**Minimum optical phonon frequency, Young's modulus and bulk modulus across crystals that contain nickel, calculated values**

The table below lists the minimum optical phonon frequency, Young's modulus and bulk modulus of 14 crystals that contain nickel, which I calculated with MACE-MPA-0 in MACE 0.3.16.

| crystal | min. optical phonon at Γ (cm⁻¹) | Young's modulus (GPa) | bulk modulus (GPa) |
|---|---|---|---|
| MnNiS2 (R-3m) | 24 | 101 | 80.6 |
| NiCu3Au2Sn2 (Pm) | 37 | 67 | 108.0 |
| FeNi2B3 (C2/m) | 131 | 284 | 231.8 |
| CrFe2Co2Ni7 (P-4m2) | 112 | 275 | 203.6 |
| Mn2Fe3Ni3Pt4 (Amm2) | 74 | 218 | 171.7 |
| Ni2CuSn (Cmcm) | 85 | 144 | 145.4 |
| Al8CoNi7 (Pmmm) | 111 | 195 | 172.7 |
| CoNiIrSi6 (I4mm) | 92 | 134 | 175.8 |
| Ni2GeP (P-6m2) | 122 | 117 | 131.5 |
| Ni4Cu5Pt (P4/mmm) | 71 | 122 | 162.9 |
| NiReBi (half-Heusler) | 87 | 40 | 123.5 |
| TiNi2 (cubic Laves) | 50 | 209 | 177.9 |
| TiNbNi4 (F-43m) | 57 | 215 | 191.4 |
| Ni3Sn2Sb2 (C2/m) | 84 | 108 | 98.4 |

The data show a positive link between Young's modulus and bulk modulus, although some crystals may not follow it. One exception is MnNiS2: its Young's modulus is higher than that of NiReBi (101 GPa against 40 GPa), yet its bulk modulus is lower (80.6 GPa against 123.5 GPa). Mean Young's modulus: 259 GPa for the 3 crystals that contain iron, 132 GPa for the others. No crystal in the table exceeds FeNi2B3 in Young's modulus (284 GPa), and none falls below NiReBi (40 GPa).